This table gives the outward shift of the neighbours and maximum shift of a host atom of 10 point defects in crystals that contain arsenic, as obtained from LDA calculations carried out in the unnamed plane-wave code.

```
crystal      crystal structure                                            defect  mean outward shift of neighbours (Å)  max. shift of a host atom (Å)
MgZn2As2P4               P-42m                      Zn vacancy, cell of 35 atoms                                 0.419                            1.6
MgBe2As2                 P-3m1                      Be vacancy, cell of 44 atoms                                 0.023                            0.1
Ga6As3P2N                   Cm        Ga vacancy (site 2 of 6), cell of 35 atoms                                 0.367                            0.4
Ga2AsP                     R3m        As vacancy (site 1 of 2), cell of 31 atoms                                −0.162                            0.2
AlGaBiAs                   R3m                      Ga vacancy, cell of 27 atoms                                −0.238                            0.7
CdSnAs2                  P-4m2                      Cd vacancy, cell of 31 atoms                                −0.412                            0.4
GaAlAs2                  P-4m2                      As vacancy, cell of 63 atoms                                −0.304                            0.3
In3AsP2                   P3m1  In-on-P antisite (site 2 of 2), cell of 24 atoms                                 0.167                            0.2
Al3Ga3Sb5As                 Cm        Al vacancy (site 3 of 3), cell of 23 atoms                                −0.332                            0.4
CuGeAs            half-Heusler               As-on-Cu antisite, cell of 24 atoms                                 0.133                            0.1
```

The maximum shift of a host atom does not follow the outward shift of the neighbours in any obvious way here.